# Crystals that contain tungsten compared by formation energy, phonon-limited resistivity at 300 K, product of resistivity and mean free path and electron mean free path at 300 K

Here we look at 14 crystals that contain tungsten. For each one, the formation energy, phonon-limited resistivity at 300 K, product of resistivity and mean free path and electron mean free path at 300 K were computed with PBEsol, using the unnamed code, and the results are collected in the table.

```
crystal    structure  formation energy (eV/atom)  resistivity from phonons at 300 K (μΩ cm)  resistivity × mean free path (×10⁻¹⁶ Ω m²)  electron mean free path at 300 K (nm)
TiWGe2          P4mm                       -0.24                                         18                                      11.666                                      7
NbW2          I4/mmm                       -0.07                                          3                                       9.173                                     29
ZrW2     cubic Laves                       -0.14                                         11                                      14.497                                     14
TiW4            R-3m                       -0.11                                          6                                      11.312                                     22
WMoC          I4_1md                       -0.10                                         21                                      11.374                                      6
NiW3      Cu3Au type                        0.17                                         14                                       6.318                                      5
TiWGe           I4mm                       -0.26                                         42                                      18.089                                      5
Ta3WSi2         Fmm2                       -0.49                                         46                                      12.471                                      3
TaWC             R3m                       -0.29                                         18                                       9.241                                      5
TaW2C3         P-6m2                       -0.26                                         24                                      13.817                                      6
NbW             Cmme                       -0.04                                          7                                       7.375                                     12
TiTaW2       Heusler                       -0.02                                         11                                       4.668                                      5
NbWC2           Imm2                       -0.22                                         27                                       9.668                                      4
VWSi4           Cmmm                       -0.50                                         13                                      16.909                                     13
```

For formation energy, the table runs from -0.50 eV/atom for VWSi4 up to 0.17 eV/atom for NiW3. Sort the rows by formation energy and the product of resistivity and mean free path mostly drops as you go, so a higher formation energy usually means a smaller product of resistivity and mean free path. ZrW2 and TaWC run against this tendency. ZrW2 has the higher formation energy of the two (-0.14 eV/atom and -0.29 eV/atom), while its product of resistivity and mean free path is larger (14.497 ×10⁻¹⁶ Ω m² and 9.241 ×10⁻¹⁶ Ω m²).